Calculated change in volume per atom and distance to the site's neighbours of point defects in crystals that contain germanium

Listed here are change in volume per atom and distance to the site's neighbours for 10 point defects in crystals that contain germanium. They were obtained from calculations with the unnamed code at the r2SCAN+rVV10 level.

| crystal | crystal structure | defect | change in volume (%) | mean distance to neighbours (Å) |
|---|---|---|---|---|
| GeS | Pnma | 12.5% Si | -4.8 | 2.6416 |
| InGe2SbTe5 | P3m1 | Bi-doped, cell of 36 atoms | 0.2 | 3.1015 |
| SiGe | zinc blende | Li-doped, cell of 54 atoms | 0.3 | 2.4606 |
| GeSe | Pnma | 25% Pt | -7.0 | 2.4433 |
| Si3Ge3Sn2 | Cm | Al-doped, cell of 32 atoms | -1.3 | 2.4788 |
| Si2GeSn | Pm | 25% Pb, +1.5% biaxial strain in the (010) plane | 0.3 | 2.6457 |
| Ni3PtSi2Ge2 | Pm | 16.7% Cu | 1.5 | 2.6429 |
| GeSnO4 | Cmmm | Sb-doped, cell of 24 atoms | 5.2 | 2.0245 |
| Si3Ge6SnPb2 | P31m | Sb-doped, cell of 36 atoms | 0.1 | 2.6243 |
| CaNiGe | P4/nmm | In-doped, cell of 24 atoms | 2.6 | 2.6347 |

No clear dependence of the change in volume per atom on the distance to the site's neighbours can be read from the table. A similar distance to the site's neighbours does not imply a similar change in volume per atom: Li-doped SiGe and GeSe with 25% Pt have distances to the site's neighbours of 2.4606 Å and 2.4433 Å, but changes in volume per atom of 0.3 % and -7.0 %.